### Calculated elastic constant C12, transverse speed of sound and shear modulus for crystals of space group P4/mmm

This entry holds the elastic constant C12, transverse speed of sound and shear modulus of 8 crystals of space group P4/mmm, as calculated with HSE06 in the unnamed code.

| crystal | C12 (GPa) | transverse speed of sound (km/s) | shear modulus (GPa) |
|---|---|---|---|
| Y3Zn2Cu | 47.39 | 2.5 | 34.02 |
| Y3Zn2Ag | 48.46 | 2.4 | 34.86 |
| Y3Zn2Au | 56.89 | 2.3 | 37.51 |
| InSb2BrO4 | 121.18 | 2.5 | 40.76 |
| Ca2Ti2O5 | 167.43 | 4.3 | 71.42 |
| InMo3 | 148.83 | 3.0 | 89.04 |
| AlRu3W2 | 215.89 | 3.0 | 124.64 |
| FeSi2 | 88.04 | 5.4 | 150.60 |

On the whole, the shear modulus rises with the elastic constant C12: where the elastic constant C12 is higher, the shear modulus is mostly higher too. The tendency does not hold for Ca2Ti2O5 and FeSi2. Although Ca2Ti2O5 has the higher elastic constant C12, 167.43 GPa compared with 88.04 GPa, its shear modulus of 71.42 GPa is lower than the 150.60 GPa of FeSi2. For Y3Zn2Cu 47.39 GPa, Y3Zn2Ag 48.46 GPa, Y3Zn2Au 56.89 GPa, only one element changes, moving down a group, and the elastic constant C12 rises throughout.